# Outward shift of the neighbours, density of states near the Fermi level, defect formation energy and maximum shift of a host atom for a set of point defects in crystals that contain nickel

Listed: outward shift of the neighbours, density of states near the Fermi level, defect formation energy and maximum shift of a host atom of 8 point defects in crystals that contain nickel, computed with PBEsol in the unnamed code.

\begin{tabular}{lrrrrrr}
\hline
crystal & crystal structure & defect & mean outward shift of neighbours (Å) & DOS within 0.4 eV of the Fermi level (states/eV per atom) & defect formation energy (eV) & max. shift of a host atom (Å) \\
\hline
Ni2Cu7 & P-31m & Ni-on-Cu antisite (next to 6 Cu and 6 Ni), cell of 27 atoms & -0.010 & 0.6 & 0.0 & 0.02 \\
MnZnNi6 & P4/mmm & Ni-on-Mn antisite, cell of 32 atoms & -0.016 & 1.2 & 0.5 & 0.02 \\
In2Ni9Sb & P4/mmm & Ni vacancy (site 4 of 4), cell of 47 atoms & -0.013 & 1.1 & 1.0 & 0.12 \\
FeNi4Pd2Pt & P4mm & Pd vacancy, cell of 31 atoms & -0.057 & 1.2 & 1.5 & 0.14 \\
Ni4SiGe3 & Pm & Si vacancy, cell of 31 atoms & 0.068 & 0.3 & 2.4 & 0.16 \\
TiAl2NiCu4 & Pmmm & Ni-on-Ti antisite, cell of 32 atoms & -0.031 & 0.5 & 0.1 & 0.18 \\
CoNiSi2 & Pmn2\_1 & Si-on-Co antisite, −1.5\% biaxial strain in the (100) plane, cell of 32 atoms & 0.052 & 0.3 & 2.2 & 0.26 \\
Ni2Pt2SiGe3 & Pm & Pt vacancy (next to 4 Ge, 4 Ni and 2 Si), cell of 31 atoms & -0.108 & 0.3 & 1.7 & 0.35 \\
\hline
\end{tabular}

A higher density of states near the Fermi level mostly goes with a smaller maximum shift of a host atom here. Against this trend, the maximum shift of a host atom of the Pd vacancy in FeNi4Pd2Pt (0.14 Å) is larger than that of the Ni-on-Cu antisite in Ni2Cu7 (0.02 Å), even though the density of states near the Fermi level of the Pd vacancy in FeNi4Pd2Pt (1.2 states/eV per atom) is higher than that of the Ni-on-Cu antisite in Ni2Cu7 (0.6 states/eV per atom). Defect energies are for neutral defects, with atoms exchanged with the pure elements.